Maximum atomic spin moment and maximum gap near the Fermi level across a set of point defects in crystals that contain lithium

The table below lists the maximum atomic spin moment and maximum gap near the Fermi level of 9 point defects in crystals that contain lithium, which I calculated with PBEsol in VASP.

```
crystal,crystal structure,defect,max. spin moment of an atom (μB),max. gap near the Fermi level (eV)
LiH,rock salt,"H vacancy, cell of 53 atoms",0.015,1.71
Li5TaO5,C2/m,"Li vacancy (site 1 of 3), cell of 32 atoms",0.107,3.85
Li8CeO6,R-3,"Li vacancy (3-fold site), cell of 29 atoms",0.108,2.40
Li3NbS4,P-43m,25% As,0.288,1.88
LiAg3I4,P-43m,"Pd-doped, cell of 32 atoms",0.438,1.13
Li2TaNbO6,R3,"Ta-on-Li antisite (site 2 of 2), cell of 40 atoms",0.484,2.64
LiAlH4,P-43m,"Co-doped, cell of 48 atoms",1.418,1.14
Li3N,P6/mmm,"Mn-doped, +1% biaxial strain in the (0001) plane, cell of 32 atoms",3.496,0.28
Li2MnO2,P-3m1,25% N,4.408,0.50
```

Crystals with a larger maximum gap near the Fermi level mostly had a smaller maximum atomic spin moment. One exception was the Ta-on-Li antisite in Li2TaNbO6: its maximum gap near the Fermi level was larger than that of the H vacancy in LiH (2.64 eV against 1.71 eV), yet its maximum atomic spin moment was larger (0.484 μB against 0.015 μB). Of all the crystals in the table, the Li vacancy in Li5TaO5 came out with the largest maximum gap near the Fermi level, 3.85 eV, while Mn-doped Li3N came out with the smallest maximum gap near the Fermi level, 0.28 eV.